**Calculated formation energy, density and mean nearest-neighbour distance of crystals that contain lutetium**

I used SevenNet 0.13.0 with SevenNet-0 to calculate the formation energy, density and mean nearest-neighbour distance of 9 crystals that contain lutetium. The table collects the results. I did not calculate the mean atomic mass. It follows directly from the formula of each crystal.

```
crystal     structure  formation energy (eV/atom)  density (g/cm³)  mean atomic mass (u)  mean nearest-neighbour distance (Å)
Lu2CuS4        I4/mmm                      −1.197              6.6                 77.39                                2.402
LuScAl2Se6     P2_1/c                      −1.174              5.2                 74.77                                2.535
BaLuAl4Ge4       P2/m                      −0.364              5.1                 71.07                                2.659
LuMnCoSi2       I-4m2                      −0.732              7.8                 69.00                                2.441
GdLu4Y3O12         Pm                      −3.585              8.0                 65.79                                2.205
La2LuYO6         P3m1                      −3.481              7.1                 63.77                                2.337
Ba2LuCu3O6     P4/mmm                      −1.943              6.8                 61.36                                2.082
LuNbO4          P-4m2                      −2.975              8.2                 55.31                                2.109
LuTiAl2O6      P4/mmm                      −2.740              6.4                 37.28                                1.967
```

No crystal here has a mean nearest-neighbour distance above that of BaLuAl4Ge4 (2.659 Å) or below that of LuTiAl2O6 (1.967 Å). In most pairs of crystals, the one with the larger mean nearest-neighbour distance also has the higher mean atomic mass. One deviation concerns BaLuAl4Ge4 and Lu2CuS4: with 2.659 Å against 2.402 Å, BaLuAl4Ge4 has the larger mean nearest-neighbour distance, yet its mean atomic mass, 71.07 u, is lower than the 77.39 u of Lu2CuS4.